### Net spin moment per atom and degree of spin polarisation near the Fermi level in crystals that contain copper, calculated values

This entry gives net spin moment per atom and degree of spin polarisation near the Fermi level for 10 crystals that contain copper. The values come from PBE calculations in FLEUR. Unlike the other columns, the mean atomic mass is derived from the formula.

| crystal | structure | mean atomic mass (u) | net moment per atom (μB) | degree of spin polarisation (%) |
|---|---|---|---|---|
| AlInCoCu | P4mm | 66.1 | 0.145 | 0.26 |
| Co2Cu2SbAs | P4mm | 73.6 | 0.045 | 12.44 |
| CuRh | Pmma | 83.2 | 0.377 | 14.48 |
| MnCu5 | P2/m | 62.1 | 0.605 | 34.34 |
| AlCoCuIr | F-43m | 85.4 | 0.272 | 66.52 |
| Ni3Cu | R-3m | 59.9 | 0.413 | 72.02 |
| Co7Cu | P4/mmm | 59.5 | 1.430 | 72.54 |
| CoCu2Au | F-43m | 95.7 | 0.429 | 77.92 |
| SmCuBiO4 | I4mm | 69.6 | 0.692 | 86.61 |
| Mn2CoCuSb2 | R3m | 79.3 | 1.333 | 97.29 |

Net spin moment per atom and degree of spin polarisation near the Fermi level tend to rise together. Where the net spin moment per atom is larger, the degree of spin polarisation near the Fermi level is mostly higher. An example that breaks the trend is MnCu5, whose net spin moment per atom of 0.605 μB is larger than the 0.413 μB of Ni3Cu, but whose degree of spin polarisation near the Fermi level of 34.34 % is lower than the 72.02 % of Ni3Cu.